# Data on crystals of space group Pm: static permittivity, mean nearest-neighbour distance, minimum optical phonon frequency and refractive index

The table lists the static permittivity, mean nearest-neighbour distance, minimum optical phonon frequency and refractive index of 12 crystals of space group Pm, calculated with r2SCAN in the unnamed code.

```
crystal    static relative permittivity  mean nearest-neighbour distance (Å)  min. optical phonon at Γ (cm⁻¹)  long-wavelength refractive index
ZrSi7C8                           12.43                                1.895                              112                             2.851
Ba4ClF7                           11.88                                2.621                               35                             1.564
Si7PbC8                           11.09                                1.896                               96                             2.723
YAl2GaN4                          10.47                                1.929                              125                             2.302
Zn4Te3Se                          10.15                                2.554                               44                             2.719
ScAl2GaN4                          9.99                                1.916                              153                             2.261
Al7GaP8                            9.80                                2.368                              100                             2.759
Al5In3N8                           9.67                                1.935                               82                             2.273
Al2GaInN4                          9.53                                1.926                              121                             2.268
Al5Ga3N8                           8.75                                1.898                              127                             2.148
Ca4ClF7                            8.04                                2.292                               71                             1.515
Mg4ClF7                            4.16                                2.034                               36                             1.408
```

The highest minimum optical phonon frequency in the table belongs to ScAl2GaN4, at 153 cm⁻¹, and the lowest to Ba4ClF7, at 35 cm⁻¹. Where the mean nearest-neighbour distance is larger, the minimum optical phonon frequency is mostly lower. YAl2GaN4 departs from this pattern relative to Si7PbC8. Its mean nearest-neighbour distance is larger, 1.929 Å against 1.896 Å, while its minimum optical phonon frequency is higher, 125 cm⁻¹ against 96 cm⁻¹.